# Results for crystals that contain selenium: band gaps

For 6 crystals that contain selenium, the table gives the band gaps calculated with PBE+D2 in Quantum ESPRESSO. Relaxation of the structures had been done with PBE in advance. The mean atomic mass is not a calculated result but follows from the formula. Typically, PBE+D2 underestimates band gaps relative to measurement.

```
crystal      structure  mean atomic mass (u)  band gap (eV)
Mn2TeSe            R3m                 79.11           0.00
InCuSe2          I-42d                 84.08           0.00
Zn2TeSe            R3m                 84.33           0.48
NiPdTeSe          P3m1                 92.92           0.00
Mg3Cd3Te5Se         Cm                 93.93           1.33
Cd6Te5Se          P31m                115.95           0.52
```

Close in mean atomic mass (92.92 u and 93.93 u), NiPdTeSe and Mg3Cd3Te5Se are clearly apart in band gap (0.00 eV and 1.33 eV). Where the mean atomic mass is higher, the band gap tends to be larger too. Not every pair follows this. For NiPdTeSe, the mean atomic mass is higher than for Zn2TeSe (92.92 u against 84.33 u), but the band gap is smaller (0.00 eV against 0.48 eV).